For 8 crystals that contain titanium, the maximum atomic spin moment, degree of spin polarisation near the Fermi level and density of states near the Fermi level were calculated with vdW-DF2, using SIESTA. The table collects the results. The crystal structures had been relaxed with PBE before these calculations. Mean atomic masses are given by the formula of each crystal and are not results of the calculations. Whether every crystal here can actually be made is not answered by these calculations. Some are known only on paper.

<table>
<tr><th>crystal</th><th>structure</th><th>max. spin moment of an atom (μB)</th><th>mean atomic mass (u)</th><th>degree of spin polarisation (%)</th><th>DOS within 0.2 eV of the Fermi level (states/eV per atom)</th></tr>
<tr><td>TiAl4Mo</td><td>F222</td><td>0.149</td><td>42.0</td><td>0.34</td><td>1.12</td></tr>
<tr><td>YTiO3</td><td>P6_3/mmc</td><td>0.199</td><td>37.0</td><td>51.06</td><td>0.53</td></tr>
<tr><td>YTiO3</td><td>R-3c</td><td>0.826</td><td>37.0</td><td>91.53</td><td>0.35</td></tr>
<tr><td>CsTiSeO</td><td>Pmm2</td><td>0.904</td><td>68.9</td><td>82.26</td><td>0.41</td></tr>
<tr><td>TiCo</td><td>CsCl type</td><td>0.917</td><td>53.4</td><td>44.58</td><td>0.93</td></tr>
<tr><td>RbTiSeO</td><td>Pmm2</td><td>0.929</td><td>57.1</td><td>91.89</td><td>0.40</td></tr>
<tr><td>TiVO4</td><td>Cmmm</td><td>0.942</td><td>27.1</td><td>99.94</td><td>0.49</td></tr>
<tr><td>KTiSeO</td><td>Pmm2</td><td>0.947</td><td>45.5</td><td>95.59</td><td>0.41</td></tr>
</table>

The maximum atomic spin moment ranges from 0.149 μB for TiAl4Mo to 0.947 μB for KTiSeO. The degree of spin polarisation near the Fermi level and the maximum atomic spin moment tend to rise together: a higher degree of spin polarisation near the Fermi level usually comes with a larger maximum atomic spin moment. The tendency does not hold for YTiO3 (R-3c) and TiCo. The degree of spin polarisation near the Fermi level of YTiO3 (R-3c) is higher (91.53 % against 44.58 %), but its maximum atomic spin moment is smaller (0.826 μB against 0.917 μB).